# Table of shear modulus, bulk modulus, formation energy and mean nearest-neighbour distance for crystals of space group C222

Data: shear modulus, bulk modulus, formation energy and mean nearest-neighbour distance of 10 crystals of space group C222, each value calculated in UPET 0.3.1 with PET-OMat-S.

```
crystal	shear modulus (GPa)	bulk modulus (GPa)	formation energy (eV/atom)	mean nearest-neighbour distance (Å)
Ti3MoN2	83.70	185	-1.10	2.048
Hf2CoNi3Si4	73.97	177	-0.74	2.377
Zr2CrSi6	84.91	131	-0.37	2.537
ZrTaV2Si8	110.44	160	-0.43	2.544
ZrHfTi2Si8	90.39	129	-0.50	2.599
HfTa2Si4Ge2	107.00	160	-0.39	2.605
ZrTi3Si4Ge4	85.63	119	-0.47	2.613
AuPtGe8	24.83	73	0.00	2.635
Hf3Si2Ge4	71.13	120	-0.42	2.708
ZnCoSn8	18.39	48	-0.01	2.727
```

Crystals with a higher formation energy mostly have a lower bulk modulus. Compare Zr2CrSi6 with ZrTi3Si4Ge4: the formation energy is -0.37 eV/atom and -0.47 eV/atom, so Zr2CrSi6 has the higher formation energy. The bulk modulus of Zr2CrSi6 (131 GPa) is nevertheless higher than that of ZrTi3Si4Ge4 (119 GPa).